Calculated substitution energy and maximum gap near the Fermi level of point defects in crystals that contain tin

The following table holds calculated values of the substitution energy and maximum gap near the Fermi level for 16 point defects in crystals that contain tin. The calculations were done with r2SCAN in the unnamed code.

| crystal | crystal structure | defect | substitution energy (eV) | max. gap near the Fermi level (eV) |
|---|---|---|---|---|
| ZnCuAgSnSe4 | I-4 | Hf-doped, cell of 32 atoms | −2.4 | 0.40 |
| GeSn3O8 | C2/m | V-doped, cell of 48 atoms | −2.1 | 1.21 |
| MoSiSn | P3_212 | Al-doped, cell of 27 atoms | −1.6 | 0.25 |
| CdCu2SnSe4 | I-42m | Al-doped, cell of 32 atoms | −1.3 | 0.40 |
| SiSn | R3m | Ge-doped, cell of 30 atoms | −0.2 | 0.62 |
| ZnSnAs2 | I-42d | P-doped, cell of 32 atoms | 0.0 | 0.38 |
| ZnIn2SnAs4 | I-42m | P-doped, cell of 32 atoms | 0.0 | 0.23 |
| Cu2ZnSnS4 | Pmn2_1 | Cd-doped, cell of 32 atoms | 0.4 | 0.65 |
| MgSnAsP | I2_12_12_1 | Ga-doped, cell of 32 atoms | 0.4 | 1.44 |
| SnS2 | Fd-3m | Pd-doped, cell of 24 atoms | 0.6 | 1.18 |
| HfSn3SeS7 | R3m | Sb-doped, cell of 48 atoms | 0.9 | 0.48 |
| Cd3Cu2Sn3O8 | C2 | Ag-doped, cell of 32 atoms | 1.0 | 0.44 |
| Cu2ZnSnSe4 | I-4 | B-doped, cell of 32 atoms | 1.4 | 0.34 |
| Sn2PbSe2S | P3m1 | Sb-doped, cell of 24 atoms | 1.6 | 0.20 |
| Sr2SnO4 | Cmce | In-doped, cell of 28 atoms | 2.6 | 3.53 |
| Ti3SnS8 | – | Bi-doped, sheet, cell of 36 atoms | 4.5 | 0.39 |

In this table, the substitution energy does not follow the maximum gap near the Fermi level in any clear way. The mean substitution energy is 1.6 eV among the 5 crystals that contain sulfur and −0.2 eV among the others. The defect energies are for neutral defects, with atoms exchanged with the pure elements.